Calculated maximum zone-centre phonon frequency without LO shift and bulk modulus of crystals of space group R3

We calculate maximum zone-centre phonon frequency without LO shift and bulk modulus for 11 crystals of space group R3 with PET-OMat-S+D3(BJ), using UPET, and list them below.

| crystal | max. phonon at Γ, no LO shift (cm⁻¹) | bulk modulus (GPa) |
|---|---|---|
| BiSbI6 | 152 | 11 |
| Hf3Si3N8 | 913 | 154 |
| TiPbI6 | 184 | 12 |
| AlGa4InSb6 | 310 | 48 |
| Si3Ge3N8 | 902 | 224 |
| ScGaCl6 | 331 | 17 |
| In8As7P | 300 | 55 |
| ZrZnI6 | 191 | 13 |
| LaFe2BiO6 | 672 | 134 |
| AlGa7As6P2 | 403 | 69 |
| Sn3Se5S | 279 | 38 |

Of all entries, BiSbI6 shows the lowest maximum zone-centre phonon frequency without LO shift, 152 cm⁻¹, and Hf3Si3N8 the highest maximum zone-centre phonon frequency without LO shift, 913 cm⁻¹. Across the table, maximum zone-centre phonon frequencies without LO shift and bulk moduli mostly rise together. Exceptions exist, among them ScGaCl6 and In8As7P. The maximum zone-centre phonon frequency without LO shift of ScGaCl6 is higher (331 cm⁻¹ versus 300 cm⁻¹), while its bulk modulus is lower (17 GPa versus 55 GPa).